The table lists the minimum direct gap, effective hole mass and mean nearest-neighbour distance of 12 crystals that contain phosphorus, which we calculate with LDA in CP2K. These calculations leave open whether every crystal here can be made. Some of them exist only on paper.

```
crystal,minimum direct gap (eV),hole mass (mₑ),mean nearest-neighbour distance (Å)
AlGa2SbP2 (Imm2),0.706,0.18,2.408
AlGa2P3 (Imm2),1.872,0.25,2.341
Si5GeP8 (Cc),0.501,1.29,2.232
GaIn2P3 (Imm2),0.749,0.14,2.405
Al5BPN5 (P3m1),1.759,0.40,1.835
BP (wurtzite),2.780,0.37,1.939
Al3Ga5As5P3 (P3m1),0.855,0.20,2.388
B4AsP3 (R3m),2.752,0.28,1.950
Al4Ga2As4PN (C222),0.389,0.18,2.220
Ga4As3P (Pmm2),0.716,0.12,2.389
Ga3B2P5 (R3m),1.016,0.24,2.107
GaInAsP (P-4m2),0.320,0.07,2.451
```

The effective hole mass ranges from 0.07 mₑ for GaInAsP to 1.29 mₑ for Si5GeP8. In most cases, a larger mean nearest-neighbour distance goes with a smaller effective hole mass. Si5GeP8 and B4AsP3 go against this tendency. The mean nearest-neighbour distance of Si5GeP8 is larger (2.232 Å against 1.950 Å), yet its effective hole mass is larger (1.29 mₑ against 0.28 mₑ). Likewise, AlGa2SbP2 shows the larger mean nearest-neighbour distance (2.408 Å, compared with 2.389 Å for Ga4As3P), while its effective hole mass is larger: 0.18 mₑ against 0.12 mₑ for Ga4As3P. The mean effective hole mass comes to 0.17 mₑ for the 8 crystals that contain gallium and to 0.58 mₑ for the others.